This table covers 12 crystals of space group Pm-3m. The columns give volume per atom and density, calculated with PBEsol using VASP. Unlike the other columns, the mean atomic mass follows from the formula and was not calculated.

| crystal | volume per atom (Å³) | mean atomic mass (u) | density (g/cm³) |
|---|---|---|---|
| K4I3Cl | 40.6 | 71.57 | 2.93 |
| La3InC | 27.6 | 108.71 | 6.55 |
| La3AlN | 25.4 | 91.54 | 5.99 |
| K3SF | 25.0 | 33.67 | 2.24 |
| Sr4SeO3 | 20.9 | 59.68 | 4.74 |
| Sc3MoN | 16.4 | 48.96 | 4.95 |
| Zn3SnO | 15.5 | 66.17 | 7.07 |
| Lu4PN3 | 14.9 | 96.61 | 10.74 |
| MnNi2Si | 11.3 | 50.10 | 7.38 |
| Nb4CN3 | 10.6 | 53.21 | 8.32 |
| Fe3ReN | 10.4 | 73.55 | 11.80 |
| LuTi3N4 | 10.2 | 46.82 | 7.62 |

Of all entries, K4I3Cl has the largest volume per atom (40.6 Å³). LuTi3N4 has the smallest (10.2 Å³). As a tendency, a larger volume per atom goes with a lower density. The tendency does not hold for La3InC and Sr4SeO3. La3InC has a larger volume per atom (27.6 Å³ vs. 20.9 Å³). Its density is nonetheless higher (6.55 g/cm³ vs. 4.74 g/cm³). Despite its larger volume per atom, La3InC has the higher density. Its mean atomic mass is 108.71 u, while that of Sr4SeO3 is 59.68 u. The heavier atoms outweigh the extra volume.